# Computed volume per atom, band gap and effective hole mass for crystals that contain sulfur

We calculated the volume per atom, band gap and effective hole mass of 9 crystals that contain sulfur with PBEsol in CP2K 2026.2 and list the results below. The column of mean atomic mass is fixed by the composition and does not depend on the calculations.

| crystal | structure | mean atomic mass (u) | volume per atom (Å³) | band gap (eV) | hole mass (mₑ) |
|---|---|---|---|---|---|
| YTlS2 | R-3m | 89.35 | 25.22 | 1.346 | 0.31 |
| CdS | wurtzite | 72.23 | 25.08 | 1.036 | 0.31 |
| CsLuSeS | P2/m | 104.73 | 28.80 | 1.786 | 0.40 |
| Zn2CdHg2PbS6 | P1 | 86.99 | 21.27 | 0.587 | 0.51 |
| AlGaS3 | R-3 | 38.58 | 17.75 | 1.445 | 0.60 |
| K2Y2S3O | Pm | 46.02 | 23.46 | 2.181 | 0.62 |
| Ca4S3O | Pm-3m | 34.06 | 20.94 | 2.205 | 0.69 |
| Au2GeS3 | Fdd2 | 93.79 | 21.54 | 0.454 | 0.81 |
| LiCrS2 | C2/m | 30.76 | 15.20 | 0.944 | 1.58 |

The effective hole mass broadly decreases as the volume per atom increases across the table. One departure from this trend concerns Au2GeS3 and AlGaS3. Although the volume per atom of Au2GeS3 is larger (21.54 Å³ versus 17.75 Å³), its effective hole mass is larger (0.81 mₑ versus 0.60 mₑ). These calculations say nothing about whether each crystal can be made. Some of them exist only on paper.